# Computed values of band gap and volume per atom, crystals of space group C2

For 8 crystals of space group C2, we calculated the band gap and volume per atom with PBE, using CP2K 2026.2. The results are collected in the following table.

```json
[
  {"crystal": "W2MoSiGe5", "band gap (eV)": 0.000, "volume per atom (Å³)": 15.3},
  {"crystal": "MgZnCd4O6", "band gap (eV)": 0.179, "volume per atom (Å³)": 15.4},
  {"crystal": "ZrHfTi2Si4Ge4", "band gap (eV)": 0.000, "volume per atom (Å³)": 16.4},
  {"crystal": "Hf2Si3Ge", "band gap (eV)": 0.000, "volume per atom (Å³)": 16.6},
  {"crystal": "Zn6TeSe3S2", "band gap (eV)": 1.120, "volume per atom (Å³)": 23.5},
  {"crystal": "Al2Cu2TeSe3", "band gap (eV)": 0.671, "volume per atom (Å³)": 23.8},
  {"crystal": "Nb2ZnCdS7", "band gap (eV)": 0.783, "volume per atom (Å³)": 24.6},
  {"crystal": "LaTa2AlSe8", "band gap (eV)": 0.195, "volume per atom (Å³)": 26.7}
]
```

On the whole, a larger volume per atom tends to come with a larger band gap. This does not hold for LaTa2AlSe8 and Zn6TeSe3S2. The volume per atom of LaTa2AlSe8 is larger (26.7 Å³ against 23.5 Å³), but its band gap of 0.195 eV is smaller than the 1.120 eV of Zn6TeSe3S2. The tendency also breaks down for Hf2Si3Ge and MgZnCd4O6. Although Hf2Si3Ge has a larger volume per atom than MgZnCd4O6, 16.6 Å³ versus 15.4 Å³, its band gap of 0.000 eV is smaller than the 0.179 eV of MgZnCd4O6. A similar volume per atom does not guarantee a similar band gap. Zn6TeSe3S2 and Al2Cu2TeSe3 have 23.5 Å³ and 23.8 Å³, but 1.120 eV and 0.671 eV. Averaged over the 3 crystals that contain selenium, the volume per atom is 24.7 Å³. For the remaining crystals the mean is 17.7 Å³. Of all crystals here, W2MoSiGe5 comes out with the smallest volume per atom, 15.3 Å³. At the other end is LaTa2AlSe8, with 26.7 Å³. Keep in mind that PBE usually gives band gaps smaller than the measured values. Whether all of these crystals can be made is not something these calculations answer. A few of them are known only on paper.